A table of band gaps for crystals that contain gallium

Using r2SCAN in VASP, we calculated the band gaps of 11 crystals that contain gallium, and the results are listed below. Before these calculations, the crystal structures were relaxed with PBEsol. The column for mean atomic mass is taken from the formula of each crystal, not from the calculations. These calculations do not tell us whether all of these crystals can actually be made, and some of them exist only on paper.

| crystal | band gap (eV) | mean atomic mass (u) |
|---|---|---|
| Ta3Ga2 (P4/mbm) | 0.0 | 136.5 |
| GaInTeSe (P3m1) | 0.0 | 97.8 |
| Ga2In2Sb3P (R3m) | 0.0 | 95.7 |
| Ga4SbAsP2 (Cm) | 0.6 | 67.2 |
| AlGaSe3 (R-3c) | 0.4 | 66.7 |
| Ba2Ga2HgO6 (R-3m) | 1.1 | 64.6 |
| AlGa2As2P (I-4m2) | 1.8 | 57.9 |
| GaIn2N3 (Cm) | 0.3 | 56.9 |
| LaYGa2O6 (P4/mmm) | 3.6 | 46.3 |
| YSc4GaN6 (P4mm) | 0.4 | 35.2 |
| Sc2GaInB2N6 (C2) | 2.1 | 31.7 |

On the whole, band gap and mean atomic mass pull in opposite directions here: where the band gap is larger, the mean atomic mass is usually lower. Exceptions exist. Take Ga4SbAsP2: its band gap, 0.6 eV, is larger than that of GaIn2N3, 0.3 eV. Yet its mean atomic mass, 67.2 u, is higher than that of GaIn2N3, 56.9 u. AlGa2As2P also breaks the pattern relative to YSc4GaN6. With 1.8 eV, its band gap is larger than the 0.4 eV of YSc4GaN6, while its mean atomic mass is higher, at 57.9 u compared with 35.2 u.